Calculated maximum gap near the Fermi level and maximum atomic spin moment of indium-doped crystals

Calculations with r2SCAN in the unnamed code give the maximum gap near the Fermi level and maximum atomic spin moment of the 17 indium-doped crystals shown in the table.

| crystal | crystal structure | defect | max. gap near the Fermi level (eV) | max. spin moment of an atom (μB) |
|---|---|---|---|---|
| Pb6Te2Se3S | P3m1 | In-doped, cell of 36 atoms | 0.290 | 0.2 |
| SrCu2SiS4 | I-42m | In-doped, cell of 32 atoms | 1.420 | 0.1 |
| TiSiC2 | R3m | In-doped, cell of 28 atoms | 1.430 | 0.1 |
| CdBr2 | – | In-doped, sheet, cell of 36 atoms | 2.283 | 0.3 |
| Sr3Ti2O7 | I4/mmm | In-doped, cell of 48 atoms | 2.312 | 0.1 |
| BaNi2As2O8 | R-3 | In-doped, cell of 52 atoms | 2.340 | 1.7 |
| La2Ti2O7 | Cmc2_1 | In-doped, cell of 44 atoms | 2.361 | 0.5 |
| Mg2PN3 | Cmc2_1 | In-doped, cell of 48 atoms | 2.438 | 0.2 |
| GeS2 | Fdd2 | In-doped, cell of 36 atoms | 2.667 | 0.1 |
| TiO2 | Pnma | In-doped, cell of 24 atoms | 2.886 | 0.2 |
| Ge2N2O | Cmc2_1 | In-doped, cell of 40 atoms | 2.899 | 0.3 |
| TiZnO3 | R-3 | In-doped, cell of 40 atoms | 3.293 | 0.3 |
| SiS2 | I-42d | In-doped, cell of 48 atoms | 3.435 | 0.1 |
| Sr2SnO4 | Cmce | In-doped, cell of 28 atoms | 3.527 | 0.2 |
| MgMoO4 | C2/m | In-doped, cell of 24 atoms | 3.623 | 0.2 |
| ZrO2 | P2_1/c | In-doped, cell of 48 atoms | 4.021 | 0.1 |
| Si3N4 | P31c | In-doped, cell of 28 atoms | 4.327 | 0.2 |

Across the table, maximum atomic spin moment does not follow maximum gap near the Fermi level in any evident way. For the 4 crystals that contain sulfur, the mean maximum gap near the Fermi level is 1.953 eV, against 2.903 eV for the others.